For 13 point defects in crystals that contain aluminium, the table gives the maximum gap near the Fermi level and maximum atomic spin moment. The values come from calculations with HSE03, carried out in VASP 6.6.1. The calculations start from structures relaxed with another method, r2SCAN.

```
crystal     crystal structure                                      defect  max. gap near the Fermi level (eV)  max. spin moment of an atom (μB)
Sc2AlInN4                Pmm2                In vacancy, cell of 31 atoms                               1.216                             0.350
KAlSiO4                  P6_3                                     12.5% N                               3.794                             0.579
NbAlO4                  I-4m2         Al-on-Nb antisite, cell of 30 atoms                               1.901                             0.687
AlGaB4N6                   Pm                  Si-doped, cell of 24 atoms                               1.381                             0.073
Al5InN6                    R3  Al vacancy (site 2 of 3), cell of 23 atoms                               1.592                             0.572
Al2InSbAs2               Imm2                  Pb-doped, cell of 30 atoms                               0.222                             0.091
AlIn2N3                    Cm  In vacancy (site 3 of 4), cell of 35 atoms                               0.449                             0.503
MnAl2O4                spinel                 O vacancy, cell of 55 atoms                               3.338                             4.516
ScAl3O6                    R3                                     16.7% N                               3.242                             0.550
Al2GaB3N6                P3m1                  Si-doped, cell of 48 atoms                               1.859                             0.120
Mg2AlIN2                I-4m2                 N vacancy, cell of 29 atoms                               1.015                             0.103
Al2GaInN4               P-42m                  Ti-doped, cell of 32 atoms                               2.321                             0.887
Al3B4N7                   R3m                                     4.76% C                               2.566                             0.332
```

At 3.794 eV, the maximum gap near the Fermi level of KAlSiO4 with 12.5% N is the largest in the table. At the other end stands Pb-doped Al2InSbAs2, with 0.222 eV. Crystals with a larger maximum atomic spin moment tend to have a larger maximum gap near the Fermi level as well. One exception is the Al vacancy in Al5InN6. Its maximum atomic spin moment of 0.572 μB exceeds the 0.332 μB of Al3B4N7 with 4.76% C, but its maximum gap near the Fermi level (1.592 eV) is smaller than that of Al3B4N7 with 4.76% C (2.566 eV). A further exception appears when the Al-on-Nb antisite in NbAlO4 is compared with ScAl3O6 with 16.7% N. Here the Al-on-Nb antisite in NbAlO4 shows the larger maximum atomic spin moment (0.687 μB against 0.550 μB). Yet its maximum gap near the Fermi level of 1.901 eV is smaller than the 3.242 eV found for ScAl3O6 with 16.7% N.